Calculated Debye temperature and Young's modulus of crystals of space group Cm that contain phosphorus

We collect here the Debye temperature and Young's modulus of 19 crystals of space group Cm that contain phosphorus. PET-MAD-S 1.6 calculations in UPET provide every value.

| crystal | elastic Debye temperature (K) | Young's modulus (GPa) |
|---|---|---|
| AlIn3Sb2P2 | 253 | 68.86 |
| Ga2SnPbAs2P2 | 249 | 73.33 |
| In4AsP3 | 271 | 75.28 |
| AlGa3Bi2SbP | 244 | 75.34 |
| In4SbP2N | 266 | 78.54 |
| Ga6Sb3As2P | 292 | 88.56 |
| Al5InSbAs3P2 | 357 | 92.59 |
| Al5Sb2P3 | 390 | 95.26 |
| Al6SbAs3P2 | 395 | 99.09 |
| Al5In2AsP6 | 410 | 102.26 |
| Ga6As3P2N | 380 | 120.91 |
| AlGa3P2N2 | 498 | 155.55 |
| Al2B2PN3 | 728 | 173.00 |
| Al3Ga2InP2N4 | 550 | 180.68 |
| Nb3AsP2 | 485 | 243.90 |
| Ta2Nb4AsP5 | 451 | 245.93 |
| TaNbAsP | 421 | 249.44 |
| GaB3P4 | 781 | 263.77 |
| WMoAsP3 | 492 | 269.21 |

GaB3P4 has the highest Debye temperature in the table, 781 K, and AlGa3Bi2SbP the lowest, 244 K. The Young's modulus and the Debye temperature mostly rise together in this table. TaNbAsP and AlGa3P2N2 run against this trend: TaNbAsP has the higher Young's modulus (249.44 GPa against 155.55 GPa), yet its Debye temperature is lower, 421 K against 498 K. Of the crystals in the table, 7 contain antimony. Their mean Debye temperature is 314 K, against 476 K for the remainder.